Ran 13 crystals of space group P3m1 in GPAW with revPBE. The table lists the resulting density of states near the Fermi level and Fermi velocity. Relaxation was done separately, with PBE. Mean atomic mass was taken from the chemical formula. No calculation involved.

| crystal | mean atomic mass (u) | DOS within 0.2 eV of the Fermi level (states/eV per atom) | mean Fermi velocity (×10⁵ m/s) |
|---|---|---|---|
| InCuSn | 99.0 | 0.343 | 10.61 |
| InAuSn | 143.5 | 0.420 | 10.46 |
| InAgSn | 113.8 | 0.438 | 9.71 |
| InPdSn | 113.3 | 0.373 | 8.62 |
| GeSnPb2 | 151.4 | 0.591 | 6.23 |
| ScInBiN | 95.7 | 0.422 | 4.16 |
| Co2AgRh | 82.2 | 0.784 | 3.76 |
| GaAuSe2 | 106.2 | 0.257 | 3.62 |
| Mo2GeSn | 95.8 | 0.413 | 3.45 |
| Co2AgIr | 104.5 | 0.860 | 3.36 |
| TaSiC2 | 58.3 | 0.491 | 3.26 |
| Co2AgRu | 81.7 | 0.962 | 3.07 |
| NbVN2 | 43.0 | 0.550 | 2.64 |

Mean atomic mass and Fermi velocity tend to rise together here. There are exceptions. Not all pairs follow. For GeSnPb2, mean atomic mass is 151.4 u and Fermi velocity is 6.23 ×10⁵ m/s. For InCuSn, mean atomic mass is 99.0 u and Fermi velocity is 10.61 ×10⁵ m/s. So the higher mean atomic mass comes with the lower Fermi velocity here. Down the group, Fermi velocity goes up and down: InCuSn 10.61 ×10⁵ m/s, InAgSn 9.71 ×10⁵ m/s, InAuSn 10.46 ×10⁵ m/s.